We calculate the Fermi velocities of 8 crystals of two elements with AM05, using ABINIT, and collect the results in the table below. Before these calculations, another method, PBE, relaxed the structures. The column with the mean atomic mass follows from the formula and does not depend on the calculations.

| crystal | mean atomic mass (u) | mean Fermi velocity (×10⁵ m/s) |
|---|---|---|
| CuPt (P4/mmm) | 129.3 | 3.981 |
| NaBi (P4/mmm) | 116.0 | 9.605 |
| NaSb (P4/mmm) | 72.4 | 10.477 |
| TcN (rock salt) | 55.5 | 4.137 |
| TcN (zinc blende) | 55.5 | 2.477 |
| SrN2 (I4/mmm) | 38.5 | 5.043 |
| CrSi2 (fluorite) | 36.1 | 4.161 |
| CaN2 (I4/mmm) | 22.7 | 5.376 |

In this table the Fermi velocity does not follow the mean atomic mass in any clear way. The Fermi velocity ranges from 2.477 ×10⁵ m/s for TcN (zinc blende) up to 10.477 ×10⁵ m/s for NaSb.